**Calculated maximum atomic spin moments of crystals of four elements**

Using r2SCAN as implemented in VASP, we computed the maximum atomic spin moments of 15 crystals of four elements. The table below summarizes these values. All structures had previously been relaxed with PBEsol, a different method from the one used for the properties. The mean atomic mass listed here is fixed by the formula and is therefore not an outcome of the calculations.

| crystal | structure | max. spin moment of an atom (μB) | mean atomic mass (u) |
|---|---|---|---|
| Cr2CoNiO8 | C2/m | 2.358 | 29 |
| RbTiSeO | Pmm2 | 0.862 | 57 |
| Fe2Co2NiRu | I4mm | 2.894 | 65 |
| FeCoNiPt | Pmmm | 3.140 | 92 |
| ZnCu2SnO4 | P-3m1 | 0.188 | 47 |
| NbVRu2O8 | Pm | 1.121 | 39 |
| Sr2RuBiO6 | P4/mmm | 1.518 | 58 |
| MnFePdPt | P4mm | 3.892 | 103 |
| Ba2RuSnO6 | P4/mmm | 1.430 | 59 |
| CrFeIr4Ge2 | R-3m | 3.313 | 128 |
| MnFeNi9Pd | P4mm | 3.601 | 62 |
| Fe5Co2NiPt2 | P2/m | 3.035 | 85 |
| Ti4Cr2CN | P-3m1 | 2.700 | 40 |
| Fe2CoNi3B6 | Amm2 | 1.653 | 34 |
| Zr2Ti2CrN5 | Immm | 2.869 | 40 |

The largest maximum atomic spin moment in the table belongs to MnFePdPt (3.892 μB), and the smallest belongs to ZnCu2SnO4 (0.188 μB). The maximum atomic spin moment and the mean atomic mass largely move together, so a larger maximum atomic spin moment mostly comes with a higher mean atomic mass. Compare Cr2CoNiO8 with RbTiSeO. The maximum atomic spin moment is larger for Cr2CoNiO8 (2.358 μB against 0.862 μB), but the mean atomic mass of Cr2CoNiO8 is lower (29 u against 57 u). The 6 crystals that contain oxygen have a mean maximum atomic spin moment of 1.246 μB, while the others average 3.011 μB.